**Density of states near the Fermi level, work function and maximum atomic spin moment for a set of films that contain oxygen**

Here we give the density of states near the Fermi level, work function and maximum atomic spin moment of 7 films that contain oxygen. The values come from PBEsol calculations in VASP. The crystal structures were relaxed beforehand with PBE.

```
crystal,crystal structure,film,DOS within 0.2 eV of the Fermi level (states/eV per atom),work function (eV),max. spin moment of an atom (μB)
TiRuO4(100),Cmmm,6.5 Å,0.53,5.85,1.2
VO2(100),P4_2/mnm,13.7 Å,0.47,5.83,1.3
V2SeO3(100),–,"9 Å, Se at the surface",0.46,5.22,1.4
TiTaO4(100),I-4m2,7.9 Å,0.45,3.69,0.5
TiVO4(100),I-4m2,7.5 Å,0.39,4.74,1.0
Sr2VO4(001),I4/mmm,12.8 Å,0.37,1.94,0.7
MnO2(100),rutile,11.1 Å,0.28,6.91,2.8
```

- The table shows a trend. When the maximum atomic spin moment is larger, the work function is mostly larger too.
- TiRuO4(100) and V2SeO3(100) are a counterexample. With 1.4 μB against 1.2 μB, V2SeO3(100) has the larger maximum atomic spin moment. But its work function is smaller: 5.22 eV, against 5.85 eV for TiRuO4(100).
- The work function ranges from 1.94 eV for Sr2VO4(001) to 6.91 eV for MnO2(100).